The band gap and mean nearest-neighbour distance of sheets that contain antimony

The band gap and mean nearest-neighbour distance of 11 sheets that contain antimony were computed with PBEsol. The unnamed code was used for all runs, and the table shows the results.

\begin{tabular}{lrr}
\hline
crystal & band gap (eV) & mean nearest-neighbour distance (Å) \\
\hline
ScSbTe3 & 1.02 & 2.9103 \\
Bi2Sb2Te4SeS & 0.70 & 2.9419 \\
Ge3BiSb5Te12 & 0.79 & 2.9624 \\
Sb4Te4SeS & 0.83 & 2.8809 \\
InSbTe3 & 0.25 & 2.9385 \\
Sc2Sb2TeSe4S & 0.87 & 2.6874 \\
GeSnSb4Te4Se4 & 0.20 & 2.8417 \\
BiSbS3 & 0.69 & 2.6517 \\
Bi4Sb4Te4Se7S & 0.88 & 2.8494 \\
SnSb2Te4 & 0.56 & 3.0395 \\
InBiSb2Te6 & 0.36 & 2.9800 \\
\hline
\end{tabular}

The mean nearest-neighbour distance is largest for SnSb2Te4 (3.0395 Å) and smallest for BiSbS3 (2.6517 Å). Across these crystals, the mean nearest-neighbour distance says little about the band gap. Bi2Sb2Te4SeS and InSbTe3 have nearly the same mean nearest-neighbour distance, 2.9419 Å and 2.9385 Å. Their band gaps differ clearly, with 0.70 eV against 0.25 eV.